Calculated densities of states near the Fermi level of crystals of space group Amm2

The densities of states near the Fermi level of 6 crystals of space group Amm2 are given below. These values come from calculations with OFR2 in VASP. The geometries used here come from an earlier relaxation with r2SCAN. The mean atomic mass is not a calculated result. It follows directly from the chemical formula.

| crystal | DOS within 0.2 eV of the Fermi level (states/eV per atom) | mean atomic mass (u) |
|---|---|---|
| Hf2Co4Si3Ge | 0.5 | 75.0 |
| TiTa2N3 | 0.5 | 75.3 |
| Ta2Co4Si3Ge | 0.5 | 75.5 |
| Ta2VN3 | 0.1 | 75.8 |
| Ta2NbN3 | 0.0 | 82.8 |
| Ta2WN3 | 0.4 | 98.0 |

A tendency appears when we sort by the density of states near the Fermi level. As the density of states near the Fermi level becomes higher, the mean atomic mass mostly becomes lower. An example against the trend is Ta2WN3 compared with Ta2VN3. With 0.4 states/eV per atom against 0.1 states/eV per atom, Ta2WN3 has the higher density of states near the Fermi level. Its mean atomic mass, however, is higher: 98.0 u against 75.8 u.